# A table of defect formation energy and density of states near the Fermi level for point defects in crystals that contain niobium

This table summarizes defect formation energy and density of states near the Fermi level of 9 point defects in crystals that contain niobium, as computed at the PBEsol level with VASP 6.6.1.

```
crystal    crystal structure                                                                  defect  defect formation energy (eV)  DOS within 0.4 eV of the Fermi level (states/eV per atom)
TaNbC2                  R-3m                                     Ta-on-Nb antisite, cell of 28 atoms                        -0.062                                                       0.33
YNbMo4                 F-43m                                      Nb-on-Y antisite, cell of 24 atoms                         0.154                                                       0.72
TiNb2MoN4               P2/m                                     Nb-on-Ti antisite, cell of 32 atoms                         0.943                                                       0.34
NbMoC2                  Pmm2                     C vacancy (next to 4 Mo and 2 Nb), cell of 31 atoms                         1.124                                                       0.53
HfNbCN                 P-6m2                                        N interstitial, cell of 33 atoms                         2.815                                                       0.21
Ti4NbN5                 C2/m                              Ti vacancy (site 1 of 2), cell of 29 atoms                         3.260                                                       0.37
TaNb2CN2               P-6m2  Nb vacancy, +1.5% biaxial strain in the (0001) plane, cell of 23 atoms                         4.332                                                       0.33
Nb4CN3                  Fmm2                               N vacancy (site 2 of 2), cell of 23 atoms                         4.343                                                       0.34
Nb3Bi                  Pm-3n                                            Bi vacancy, cell of 31 atoms                         4.508                                                       0.97
```

The highest defect formation energy in the table belongs to the Bi vacancy in Nb3Bi (4.508 eV), the lowest to the Ta-on-Nb antisite in TaNbC2 (-0.062 eV). Across these crystals, density of states near the Fermi level does not follow defect formation energy in any evident way. Crystals that contain molybdenum (3 in total) have a mean defect formation energy of 0.740 eV, against 3.199 eV for the others. Here the defects carry no charge, and their energies assume atoms are exchanged with the pure elements.